### Films with (100) faces: electron affinity, ionisation energy and mean nearest-neighbour distance

The calculations used PBEsol in VASP 6.6.1 and cover 10 films with (100) faces. For each, the table gives the electron affinity, ionisation energy and mean nearest-neighbour distance.

```
crystal          crystal structure    film  electron affinity (eV)  ionisation energy (eV)  mean nearest-neighbour distance (Å)
In3SbP2(100)                 I-4m2   6.5 Å                    4.63                     4.7                                 2.59
Tl2FeGeTe4(100)              I-42m   8.2 Å                    4.55                     4.8                                 2.78
In2PBr(100)                 Pmn2_1   4.1 Å                    4.42                     5.2                                 2.63
GaAlSb2(100)                 P-4m2  10.9 Å                    4.24                     4.7                                 2.65
GaIn2As3(100)                I-4m2   8.4 Å                    4.05                     4.9                                 2.54
Al2BAsP2(100)                 Imm2   3.7 Å                    3.95                     5.8                                 2.06
GaAlN2(100)                 Pmn2_1   4.7 Å                    3.88                     5.5                                 1.84
Si2GeSnC2(100)               I-4m2   3.5 Å                    3.62                     3.8                                 1.96
Hf2N2O(100)                   C2/m  11.1 Å                    3.02                     4.8                                 2.07
SrHfO3(100)                   Pnma  11.5 Å                    2.16                     5.9                                 2.10
```

Across the table, the mean nearest-neighbour distance spans from 1.84 Å for GaAlN2(100) up to 2.78 Å for Tl2FeGeTe4(100). Crystals with a larger mean nearest-neighbour distance tend to have a larger electron affinity as well. A departure from this pattern appears for SrHfO3(100) and GaAlN2(100). The mean nearest-neighbour distance is larger for SrHfO3(100) (2.10 Å) than for GaAlN2(100) (1.84 Å), yet the electron affinity is smaller for SrHfO3(100) (2.16 eV) than for GaAlN2(100) (3.88 eV).